# Calculated mean nearest-neighbour distance and density for crystals that contain aluminium

I used the unnamed code with r2SCAN to calculate the mean nearest-neighbour distance and density of the 12 crystals that contain aluminium in this table. Mean atomic mass is taken from the formula and is not an output of the runs.

```
crystal              mean nearest-neighbour distance (Å)  mean atomic mass (u)  density (g/cm³)
Al3GaIn2As6 (P3m1)                                  2.49                 69.15            4.658
AlCu3 (P6_3/mmc)                                    2.56                 54.41            7.492
MnAlNi2 (Heusler)                                   2.50                 49.83            6.909
Al10Ni3PtRh (Pm)                                    2.45                 49.59            5.209
Al4GaCu5 (P4/mmm)                                   2.58                 49.54            6.278
AlGa3P4 (P-4m2)                                     2.36                 45.01            3.675
BaSrNbAlO6 (I4/mmm)                                 2.11                 44.08            5.874
YAl3In2N6 (P3m1)                                    2.17                 40.29            6.224
ScZr3Al12 (P4mm)                                    2.84                 40.15            3.864
Al4SbN3 (Cm)                                        1.97                 33.96            3.795
Sc4AlN5 (I4/m)                                      2.16                 27.68            4.248
Al2PN (Pmn2_1)                                      2.02                 24.74            2.802
```

As a rule in this table, a higher mean atomic mass goes together with a higher density. I note Al3GaIn2As6 against Al4GaCu5 as an exception: the mean atomic mass is 69.15 u vs. 49.54 u, so the mean atomic mass of Al3GaIn2As6 is higher, while its density, 4.658 g/cm³, is lower than the 6.278 g/cm³ I get for Al4GaCu5. Although the atoms of Al3GaIn2As6 are heavier than those of Al4GaCu5, Al3GaIn2As6 is less dense. The reason is the volume per atom: 24.65 Å³ for Al3GaIn2As6 against 13.10 Å³ for Al4GaCu5. Density is mean atomic mass divided by that volume. AlGa3P4 and Sc4AlN5 also go against the trend: AlGa3P4 has the higher mean atomic mass (45.01 u against 27.68 u), yet its density is lower, 3.675 g/cm³ against 4.248 g/cm³ for Sc4AlN5. I checked why AlGa3P4 falls behind Sc4AlN5 in density when its atoms are heavier. The volume per atom is 20.34 Å³ for AlGa3P4 and 10.82 Å³ for Sc4AlN5, and density is mass over volume per atom, so the extra room settles it. AlCu3 has the highest density in the table, 7.492 g/cm³, and Al2PN has the lowest density, 2.802 g/cm³.